## Computed densities of states near the Fermi level of crystals of space group I4mm

This page collects 12 crystals of space group I4mm together with their densities of states near the Fermi level, which we calculated with r2SCAN using VASP. Structure relaxation was done separately with PBEsol before the calculations shown here. The mean atomic mass is not a result of the calculations but follows directly from the chemical formula.

```json
[
  {"crystal": "CdSnPbSe3", "mean atomic mass (u)": 112.54, "DOS within 0.2 eV of the Fermi level (states/eV per atom)": 0.05},
  {"crystal": "AlCu2Ag2", "mean atomic mass (u)": 73.96, "DOS within 0.2 eV of the Fermi level (states/eV per atom)": 0.24},
  {"crystal": "Al3CuPt", "mean atomic mass (u)": 67.91, "DOS within 0.2 eV of the Fermi level (states/eV per atom)": 0.28},
  {"crystal": "Hf2NbCN2", "mean atomic mass (u)": 81.65, "DOS within 0.2 eV of the Fermi level (states/eV per atom)": 0.28},
  {"crystal": "HfTiCrN3", "mean atomic mass (u)": 53.40, "DOS within 0.2 eV of the Fermi level (states/eV per atom)": 0.36},
  {"crystal": "Al3CoCu", "mean atomic mass (u)": 40.69, "DOS within 0.2 eV of the Fermi level (states/eV per atom)": 0.37},
  {"crystal": "Al3NiCu", "mean atomic mass (u)": 40.64, "DOS within 0.2 eV of the Fermi level (states/eV per atom)": 0.38},
  {"crystal": "WSnS5", "mean atomic mass (u)": 66.12, "DOS within 0.2 eV of the Fermi level (states/eV per atom)": 0.39},
  {"crystal": "WSnSe5", "mean atomic mass (u)": 99.63, "DOS within 0.2 eV of the Fermi level (states/eV per atom)": 0.39},
  {"crystal": "BaNi2SbAs", "mean atomic mass (u)": 90.28, "DOS within 0.2 eV of the Fermi level (states/eV per atom)": 0.65},
  {"crystal": "Fe2CoNi2", "mean atomic mass (u)": 57.60, "DOS within 0.2 eV of the Fermi level (states/eV per atom)": 0.70},
  {"crystal": "Ti3W4", "mean atomic mass (u)": 125.57, "DOS within 0.2 eV of the Fermi level (states/eV per atom)": 0.81}
]
```

In this table the mean atomic mass and the density of states near the Fermi level show no clear relation to each other. For the 3 crystals that contain nickel, the density of states near the Fermi level averages 0.58 states/eV per atom, whereas the other crystals come to 0.35 states/eV per atom on average.